The following table gives the minimum optical phonon frequency, elastic constant C13, elastic constant C33 and volume per atom of 6 crystals that contain cadmium. Every value in it was calculated with MACE-MPA-0 in MACE.

| crystal | min. optical phonon at Γ (cm⁻¹) | C13 (GPa) | C33 (GPa) | volume per atom (Å³) |
|---|---|---|---|---|
| CdCo6Ge6 (P6/mmm) | -47.8 | 87.12 | 352 | 13.431 |
| In2CdSnO6 (P-6m2) | -151.5 | 60.87 | 72 | 14.439 |
| Cd2Hg2SeS3 (P3m1) | 20.0 | 32.22 | 80 | 27.658 |
| CdPbTe2 (P3m1) | 17.9 | 22.30 | 44 | 42.491 |
| Li2Ga2CdSn (R3m) | 45.5 | 22.48 | 62 | 21.601 |
| Cd2AsCl (R-3m) | -64.1 | 26.64 | 66 | 25.035 |

Of the crystals in the table, CdPbTe2 has the largest volume per atom (42.491 Å³) and CdCo6Ge6 the smallest (13.431 Å³). As a rough rule, the larger the volume per atom, the lower the elastic constant C13, with some exceptions. I would point to Cd2Hg2SeS3 and Li2Ga2CdSn as a case that goes against this. Although Cd2Hg2SeS3 has the larger volume per atom (27.658 Å³, compared with 21.601 Å³), its elastic constant C13 (32.22 GPa) is higher than that of Li2Ga2CdSn (22.48 GPa). If you see a negative value among these phonon frequencies, read it as imaginary. Such a mode shows that the crystal is not stable in this form.